Computed band gaps for crystals of three elements

We calculated the band gaps of 10 crystals of three elements with LDA, using SIESTA 5.4.2, and collected the results in the table below. Before the calculations, each structure was relaxed with HSE06+D3. No calculation was needed for the mean atomic mass. It is fixed by each formula.

```json
[
  {"crystal": "Zr3HfSe12 (Cm)", "band gap (eV)": 0.39, "mean atomic mass (u)": 87.49},
  {"crystal": "InGeTe3 (R-3)", "band gap (eV)": 0.43, "mean atomic mass (u)": 114.05},
  {"crystal": "Bi2TeSe2 (R-3m)", "band gap (eV)": 0.75, "mean atomic mass (u)": 140.70},
  {"crystal": "NbBr2O (C2)", "band gap (eV)": 0.80, "mean atomic mass (u)": 67.18},
  {"crystal": "H2C7S6 (P-1)", "band gap (eV)": 0.99, "mean atomic mass (u)": 18.56},
  {"crystal": "Ga4Se3S (Pm)", "band gap (eV)": 1.04, "mean atomic mass (u)": 68.48},
  {"crystal": "MoH3F3 (R3m)", "band gap (eV)": 2.17, "mean atomic mass (u)": 22.28},
  {"crystal": "H3C4S (P2_1/c)", "band gap (eV)": 2.62, "mean atomic mass (u)": 10.39},
  {"crystal": "FeC5O5 (C2/c)", "band gap (eV)": 3.65, "mean atomic mass (u)": 17.81},
  {"crystal": "CdH6C2 (P2_1/c)", "band gap (eV)": 3.69, "mean atomic mass (u)": 15.83}
]
```

The largest band gap belongs to CdH6C2 (3.69 eV), the smallest band gap to Zr3HfSe12 (0.39 eV). As a rule, a higher mean atomic mass comes with a smaller band gap here, with some exceptions. Bi2TeSe2 and Zr3HfSe12 go against this. Bi2TeSe2 has the higher mean atomic mass (140.70 u against 87.49 u), yet its band gap is larger (0.75 eV against 0.39 eV). In the table, 4 crystals contain carbon. Their mean band gap is 2.74 eV, compared with 0.93 eV for the rest.